**Crystals of space group R-3m: elastic constant C11 and volume per atom**

The table below lists the elastic constant C11 and volume per atom of 12 crystals of space group R-3m, calculated with SevenNet-l3i5 in SevenNet 0.13.0.

| crystal | C11 (GPa) | volume per atom (Å³) |
|---|---|---|
| Cs2LiLuCl6 | 27.33 | 30.10 |
| Ca3La3Pb2 | 54.05 | 33.30 |
| K2Na3F5 | 58.82 | 15.54 |
| Li4Zn2SnPb | 58.94 | 17.46 |
| MgZnSe2 | 99.85 | 20.21 |
| Pd3Bi2O2 | 117.06 | 18.99 |
| NbCu | 133.25 | 15.85 |
| ScAgO2 | 184.94 | 14.22 |
| Hf2Cr3CN4 | 415.82 | 10.18 |
| HfTi4N5 | 441.32 | 10.03 |
| Nb2BC | 474.45 | 11.93 |
| TaCrC2 | 503.45 | 9.89 |

The elastic constant C11 is highest for TaCrC2 and lowest for Cs2LiLuCl6, at 503.45 GPa and 27.33 GPa respectively. The volume per atom and the elastic constant C11 tend to run in opposite directions: where the volume per atom is larger, the elastic constant C11 is usually lower. Compare Pd3Bi2O2 and K2Na3F5: the volume per atom is 18.99 Å³ for Pd3Bi2O2 and 15.54 Å³ for K2Na3F5, so Pd3Bi2O2 has the larger volume per atom. Its elastic constant C11, however, is higher: 117.06 GPa against 58.82 GPa. Of the crystals in the table, 3 contain carbon. Their mean elastic constant C11 is 464.57 GPa, against 130.62 GPa for the others.